For 11 crystals that contain silicon, the table reports the electron mean free path at 300 K and maximum zone-centre phonon frequency without LO shift as calculated with PBEsol in the unnamed plane-wave code.

| crystal | structure | electron mean free path at 300 K (nm) | max. phonon at Γ, no LO shift (cm⁻¹) |
|---|---|---|---|
| Ru2SiGe | Heusler | 35.27 | 276.81 |
| Hf2TiSi3 | P-3m1 | 25.25 | 394.98 |
| NbWSi4 | P4/mmm | 14.18 | 407.12 |
| TaWSi2Ge2 | Amm2 | 13.30 | 355.36 |
| PtIrSi2 | Pmc2_1 | 10.45 | 444.89 |
| ZrTiSi3Ge | C2 | 10.43 | 400.12 |
| YRu2Si2 | I4/mmm | 8.68 | 401.05 |
| NbMo2Si6 | C222 | 7.91 | 424.11 |
| ZrTiSi | P-62m | 6.66 | 430.61 |
| HfWSi | Ima2 | 5.87 | 423.07 |
| Nb4AlSiN2 | P-6m2 | 3.81 | 600.64 |

The maximum zone-centre phonon frequency without LO shift ranges from 276.81 cm⁻¹ for Ru2SiGe to 600.64 cm⁻¹ for Nb4AlSiN2. The table shows a tendency for the electron mean free path at 300 K to be shorter when the maximum zone-centre phonon frequency without LO shift is higher. Against the trend, the electron mean free path at 300 K of PtIrSi2 is longer than that of HfWSi, 10.45 nm against 5.87 nm, although its maximum zone-centre phonon frequency without LO shift is higher, 444.89 cm⁻¹ against 423.07 cm⁻¹. NbWSi4 and ZrTiSi3Ge also break the tendency. The maximum zone-centre phonon frequency without LO shift of NbWSi4 is higher (407.12 cm⁻¹ against 400.12 cm⁻¹), but its electron mean free path at 300 K is longer, at 14.18 nm against 10.43 nm.